We calculated the outward shift of the neighbours and maximum atomic spin moment of 8 point defects in crystals that contain nickel with PBEsol, using Quantum ESPRESSO 7.5, and collected the results in the table below.

| crystal | crystal structure | defect | mean outward shift of neighbours (Å) | max. spin moment of an atom (μB) |
|---|---|---|---|---|
| MnNi2Sb | Heusler | Sb vacancy, cell of 31 atoms | -0.21 | 3.61 |
| NiO | R-3m | O vacancy, cell of 27 atoms | -0.13 | 1.26 |
| Fe3Co2Ni | P4/mmm | Ni vacancy, cell of 23 atoms | -0.05 | 2.76 |
| FeNi2Pd | P4/mmm | Ni-on-Fe antisite, cell of 32 atoms | 0.00 | 3.05 |
| MnFeCo3Ni3 | R-3m | Fe-on-Co antisite, cell of 32 atoms | 0.01 | 2.77 |
| RbNiCl3 | P6_3/mmc | Cl vacancy, cell of 29 atoms | 0.09 | 1.44 |
| Ti2Ni | antifluorite | Ti vacancy, cell of 23 atoms | 0.11 | 0.02 |
| NiMoSi | half-Heusler | Si vacancy, cell of 23 atoms | 0.11 | 0.17 |

On the whole, the outward shift of the neighbours goes down as the maximum atomic spin moment goes up: where the maximum atomic spin moment is larger, the outward shift of the neighbours is mostly smaller. The trend does not hold for the Fe-on-Co antisite in MnFeCo3Ni3 and the O vacancy in NiO. The maximum atomic spin moment is 2.77 μB for the Fe-on-Co antisite in MnFeCo3Ni3 and 1.26 μB for the O vacancy in NiO, while the outward shift of the neighbours is 0.01 Å for the Fe-on-Co antisite in MnFeCo3Ni3, which is larger than the -0.13 Å of the O vacancy in NiO.